For 9 crystals of space group C2/m, the following table gives the maximum atomic spin moments as calculated with HSE03 in VASP 6.6.1. All calculations start from crystal structures relaxed with r2SCAN. Unlike the other columns, the mean atomic mass needs no calculation: it comes straight from the formula.

```
crystal    max. spin moment of an atom (μB)  mean atomic mass (u)
HfTi2TaO8                              0.45                  48.6
CuH4Cl2O2                              0.73                  18.9
NaNiO2                                 0.88                  28.4
HfTi2VO8                               0.96                  37.8
LiVPO5                                 1.02                  21.1
HfV3O8                                 1.04                  38.3
HfTi2MoO8                              1.61                  41.5
CoH4Cl2O2                              2.70                  18.4
FeRuBi2O6                              4.19                  67.1
```

The mean atomic mass does not follow the maximum atomic spin moment in any obvious way across this set of crystals. The maximum atomic spin moment ranges from 0.45 μB for HfTi2TaO8 up to 4.19 μB for FeRuBi2O6.